# Results for crystals that contain cobalt: Sommerfeld coefficient and quasiparticle mass enhancement

The table lists Sommerfeld coefficient and quasiparticle mass enhancement for 9 crystals that contain cobalt, calculated with PBEsol+DMFT in w2dynamics. The crystal structures had been relaxed with r2SCAN before these calculations. The calculations assume a paramagnet at 600 K.

| crystal | Sommerfeld coefficient γ (mJ/(K²·mol of atoms)) | mass enhancement |
|---|---|---|
| Ga4Co6GeSn3 (C2) | 3.00 | 1.5 |
| Hf3VCo4 (Im-3m) | 10.23 | 2.4 |
| VCo3 (Cu3Au type) | 2.93 | 1.5 |
| CoNi3 (Cu3Au type) | 28.51 | 3.2 |
| CoSi2 (fluorite) | 0.87 | 1.1 |
| Al3CoNi2 (P-3m1) | 2.16 | 1.4 |
| Co3Pt (Cu3Au type) | 20.19 | 2.8 |
| In2Co6CN (Fm-3m) | 6.04 | 2.0 |
| Co6NiPt (Pmm2) | 18.05 | 2.4 |

There is a tendency for the quasiparticle mass enhancement to be larger in crystals whose Sommerfeld coefficient is larger.